# Films that contain zirconium: calculated surface energy and maximum atomic spin moment

Here are the surface energy and maximum atomic spin moment I calculated for 8 films that contain zirconium, using PBEsol as implemented in the unnamed code.

| crystal | crystal structure | film | surface energy (J/m²) | max. spin moment of an atom (μB) |
|---|---|---|---|---|
| Zr2Ti2VN5(010) | Imm2 | 4.4 Å | 1.4 | 0.291 |
| ZrTiCoSi2(100) | I-4m2 | 7.5 Å | 2.0 | 0.417 |
| ZrCrCN(11-20) | P3m1 | 7.6 Å | 1.5 | 0.881 |
| ZrCoH3(100) | Cmcm | 3.5 Å | 1.8 | 0.895 |
| ZrVSe4(010) | Pc | 19.0 Å | 1.0 | 1.399 |
| Zr4CrN5(010) | Immm | 4.5 Å | 1.4 | 2.016 |
| ZrTi3CrN5(110) | I4mm | 6.4 Å | 1.3 | 2.291 |
| ZrMn2(10-10) | P6_3/mmc | 12.6 Å | 2.6 | 2.961 |

The surface energy and the maximum atomic spin moment do not seem to be connected in any obvious way here. ZrMn2(10-10) comes out with the largest maximum atomic spin moment in the table (2.961 μB), and Zr2Ti2VN5(010) with the smallest maximum atomic spin moment (0.291 μB).